Each row gives the minimum direct gap, formation energy and effective hole mass of one of 9 crystals of space group I4_1md, as calculated with r2SCAN in VASP 6.6.1.

\begin{tabular}{lrrr}
\hline
crystal & minimum direct gap (eV) & formation energy (eV/atom) & hole mass (mₑ) \\
\hline
TaN & 1.0 & -1.3121 & 0.19 \\
LuAgSeS & 2.2 & -1.4063 & 0.52 \\
NaLuSeS & 2.3 & -1.9681 & 0.54 \\
LuCuSeS & 1.9 & -1.3227 & 0.72 \\
SiGeO4 & 3.9 & -2.3648 & 1.26 \\
SnSiO4 & 3.3 & -2.2682 & 1.41 \\
HfSiO4 & 4.0 & -3.2307 & 1.73 \\
ScTaO4 & 4.0 & -3.4827 & 2.14 \\
In2TeS2 & 2.0 & -0.6483 & 2.21 \\
\hline
\end{tabular}

As a rule, a higher formation energy goes with a smaller minimum direct gap, though not in every case. In2TeS2 and TaN do not fit. The formation energy is higher for In2TeS2 (-0.6483 eV/atom against -1.3121 eV/atom), while the minimum direct gap of In2TeS2 is larger (2.0 eV against 1.0 eV). Averaged over the 4 crystals that contain oxygen, the minimum direct gap is 3.8 eV. For the remaining crystals it is 1.9 eV.